Calculated volume per atom and density for crystals that contain scandium

For 16 crystals that contain scandium, we calculated the volume per atom and density with SevenNet-l3i5+D3(BJ) in SevenNet 0.13.0, and the results are gathered in the table below. The mean atomic mass follows from the formula and does not depend on the calculations.

\begin{tabular}{lrrr}
\hline
crystal & volume per atom (Å³) & density (g/cm³) & mean atomic mass (u) \\
\hline
Sc2AlN3 (I4/mmm) & 10.396 & 4.23 & 26.5 \\
Sc2O3 (Ia-3) & 11.954 & 3.83 & 27.6 \\
YScAl2N4 (P4mm) & 10.938 & 4.63 & 30.5 \\
ScAl2InO6 (R3) & 10.080 & 5.10 & 31.0 \\
ScGaO3 (P3m1) & 11.852 & 4.56 & 32.5 \\
YSc5N6 (P2/m) & 11.768 & 4.68 & 33.1 \\
ScNbO4 (Cmmm) & 12.105 & 4.62 & 33.6 \\
ScGa2InO6 (R3) & 11.026 & 5.95 & 39.5 \\
ScAlGa2S6 (R3) & 18.389 & 3.65 & 40.4 \\
Sr2ScNbO6 (Amm2) & 13.613 & 4.99 & 40.9 \\
ScZrTiTaO8 (I-4) & 10.646 & 6.41 & 41.1 \\
ScGaIn2O6 (P-3m1) & 12.405 & 5.89 & 44.0 \\
La2ScAlO6 (R-3) & 12.080 & 6.13 & 44.6 \\
LuScTaNbO8 (P2) & 12.120 & 7.10 & 51.8 \\
ScAgSe2 (R3m) & 23.235 & 5.55 & 77.7 \\
Sc2Te3 (R-3m) & 28.146 & 5.58 & 94.5 \\
\hline
\end{tabular}

The density ranges from 3.65 g/cm³ for ScAlGa2S6 up to 7.10 g/cm³ for LuScTaNbO8. There is a general tendency for the mean atomic mass to be higher in crystals whose density is higher. An exception appears with YScAl2N4 and ScAlGa2S6. The mean atomic mass of YScAl2N4 is lower (30.5 u, against 40.4 u for ScAlGa2S6), even though YScAl2N4 has the higher density (4.63 g/cm³, against 3.65 g/cm³). The lower density of ScAlGa2S6 comes entirely from the space its atoms occupy. Its volume per atom is 18.389 Å³, whereas for YScAl2N4 it is 10.938 Å³, and this difference is large enough to offset the heavier atoms of ScAlGa2S6. A similar case involves ScZrTiTaO8 and ScAgSe2. Comparing the two, ScZrTiTaO8 has the higher density at 6.41 g/cm³, whereas ScAgSe2 has 5.55 g/cm³. Even so, the mean atomic mass of ScZrTiTaO8 is lower than that of ScAgSe2, 41.1 u against 77.7 u. Comparing ScAgSe2 with ScZrTiTaO8, we find the heavier atoms in ScAgSe2, but also the larger volume per atom: 23.235 Å³, compared with 10.646 Å³. The extra volume more than compensates, and that alone makes ScAgSe2 the less dense of the two.